What follows are the calculated maximum gap near the Fermi level and maximum atomic spin moment of 13 point defects in crystals that contain sulfur. The method was HSEsol, and the program was VASP 6.6.1. A separate method, r2SCAN, was used to relax the structures first.

```
crystal,crystal structure,defect,max. gap near the Fermi level (eV),max. spin moment of an atom (μB)
MgCdS2,P3m1,"Mg vacancy, cell of 35 atoms",2.41,0.264
Li3NbS4,P-43m,25% As,2.24,0.333
GaInSeS,–,"Ga vacancy, sheet, cell of 35 atoms",1.79,0.058
ZrSeS,–,"Se vacancy, sheet, cell of 35 atoms",1.53,0.000
MoS2,–,"7.14% Cl, sheet",1.51,0.360
TlBS3,P2_1/c,25% Si,1.13,0.240
Cr2CdS4,spinel,6.25% P,0.99,3.134
SnS2,–,"Sb-doped, sheet, cell of 36 atoms",0.92,0.234
Rb4MoS4,P-43m,"S vacancy, cell of 35 atoms",0.92,1.961
BiSbS3,–,"Pb-doped, sheet, cell of 20 atoms",0.91,0.095
ZrPtSe2S2,–,"8.33% I, sheet",0.83,0.267
InAgS2,I-42d,"In-on-Ag antisite, cell of 32 atoms",0.69,0.001
In2S3,R-3c,"As-doped, cell of 30 atoms",0.50,0.323
```

The maximum gap near the Fermi level and the maximum atomic spin moment do not follow each other in any obvious way. A similar maximum gap near the Fermi level does not guarantee a similar maximum atomic spin moment. The S vacancy in Rb4MoS4 and Pb-doped BiSbS3 show this, with maximum gap near the Fermi level values of 0.92 eV and 0.91 eV but maximum atomic spin moment values of 1.961 μB and 0.095 μB.